Calculations with MACE-MPA-0 in MACE gave the elastic constant C44 and minimum optical phonon frequency of the 11 crystals that contain scandium shown below.

```
crystal             C44 (GPa)  min. optical phonon at Γ (cm⁻¹)
LaSc2AlO6 (R3)           53.4                            79.78
BaSc2Si2O8 (P-3c1)       21.7                            35.20
La2LuScO6 (P3m1)         42.5                            45.87
Sc4GaN5 (I4/m)          149.1                            79.04
ScTi6Nb (P-6m2)          31.5                            81.29
Sc2PCl3 (P4/mmm)         17.0                           -60.17
Sc2PdSnO6 (P-6m2)        55.1                            75.05
Sc2AgAu (Heusler)        46.0                            41.10
Sc2PBr3 (P4/mmm)         19.5                            34.12
RbScFeN2 (P-4m2)          0.8                            39.23
ScNbBr2N2 (P-6m2)         4.2                            30.65
```

Where the elastic constant C44 is higher, the minimum optical phonon frequency is mostly higher too. Sc2PdSnO6 and ScTi6Nb depart from this. Sc2PdSnO6 has the higher elastic constant C44 (55.1 GPa against 31.5 GPa), yet its minimum optical phonon frequency is lower (75.05 cm⁻¹ against 81.29 cm⁻¹). Likewise, the elastic constant C44 of Sc2PCl3 is higher than that of RbScFeN2 (17.0 GPa against 0.8 GPa), but its minimum optical phonon frequency, at -60.17 cm⁻¹, is lower than that of RbScFeN2 (39.23 cm⁻¹). Imaginary phonon frequencies are listed here as negative values. A structure with one or more of them is not stable in this form.